Calculated gap between filled and empty levels and maximum atomic spin moment for point defects in crystals that contain hafnium

The table gives calculated gap between filled and empty levels and maximum atomic spin moment for 10 point defects in crystals that contain hafnium. The calculations were done in the unnamed plane-wave code at the PBEsol level.

| crystal | crystal structure | defect | gap between filled and empty levels (eV) | max. spin moment of an atom (μB) |
|---|---|---|---|---|
| HfO2 | P4_2/nmc | 25% W | 0.83 | 1.08 |
| HfSiO4 | I4_1/amd | 12.5% V | 0.73 | 0.90 |
| ZrHfTi2O8 | Cmm2 | 12.5% V | 0.10 | 0.75 |
| La2MgHfO6 | P2_1/c | 4.17% N | 0.39 | 0.61 |
| ZrHf3O8 | Pmm2 | Hf vacancy (site 1 of 2), cell of 23 atoms | 0.00 | 0.59 |
| HfTiO4 | Pmc2_1 | Hf vacancy, cell of 23 atoms | 0.33 | 0.57 |
| ZrHf2TiO8 | C222 | N-doped, cell of 48 atoms | 0.51 | 0.53 |
| Hf2SiSnO8 | I-4m2 | Hf vacancy (4-fold site), cell of 23 atoms | 0.00 | 0.46 |
| Hf3SiO8 | Immm | Nb-doped, cell of 48 atoms | 0.00 | 0.32 |
| Ba3ZrHf2O9 | P4/mmm | Ba vacancy (site 1 of 2), cell of 29 atoms | 0.00 | 0.13 |

In general, the maximum atomic spin moment and the gap between filled and empty levels go up together, although not in every case. ZrHfTi2O8 with 12.5% V and N-doped ZrHf2TiO8 depart from this pattern. The maximum atomic spin moment is larger for ZrHfTi2O8 with 12.5% V (0.75 μB) than for N-doped ZrHf2TiO8 (0.53 μB), yet the gap between filled and empty levels of ZrHfTi2O8 with 12.5% V, at 0.10 eV, is smaller than the 0.51 eV found for N-doped ZrHf2TiO8.